Results for single layers: minimum direct gap, electron affinity and ionisation energy

We computed minimum direct gap, electron affinity and ionisation energy with LDA in Quantum ESPRESSO 7.5 for 11 single layers, and the table gives the results. The crystal structures had been relaxed beforehand, using PBE+D3(BJ).

| crystal | minimum direct gap (eV) | electron affinity (eV) | ionisation energy (eV) |
|---|---|---|---|
| CdF2 | 3.60 | 5.6 | 9.18 |
| HgSO4 | 2.18 | 5.6 | 7.71 |
| TiS3 | 0.19 | 5.4 | 5.60 |
| ZrBrN | 1.98 | 4.9 | 6.52 |
| As2Se3 | 0.87 | 4.7 | 5.36 |
| In4Te2SeS | 1.30 | 4.6 | 5.90 |
| Sb2S2O | 0.29 | 4.5 | 4.73 |
| CdCl2 | 3.69 | 4.4 | 8.13 |
| HfNCl | 2.15 | 4.3 | 6.41 |
| InTe | 1.51 | 4.2 | 5.69 |
| MgAl2S4 | 2.07 | 3.6 | 5.53 |

The largest minimum direct gap in the table belongs to CdCl2 (3.69 eV), the smallest to TiS3 (0.19 eV). As a rule, crystals with a larger minimum direct gap here also have a higher ionisation energy, though not every pair follows it. Look at MgAl2S4 and In4Te2SeS to see that the rule is not strict: MgAl2S4 has a larger minimum direct gap (2.07 eV against 1.30 eV), but a lower ionisation energy (5.53 eV against 5.90 eV). TiS3 and As2Se3 form one more exception. Although As2Se3 has the larger minimum direct gap (0.87 eV, compared with 0.19 eV for TiS3), the ionisation energy of As2Se3 is lower, at 5.36 eV against 5.60 eV. Taking the 5 crystals that contain sulfur on their own gives a mean minimum direct gap of 1.21 eV, against 2.30 eV for the others.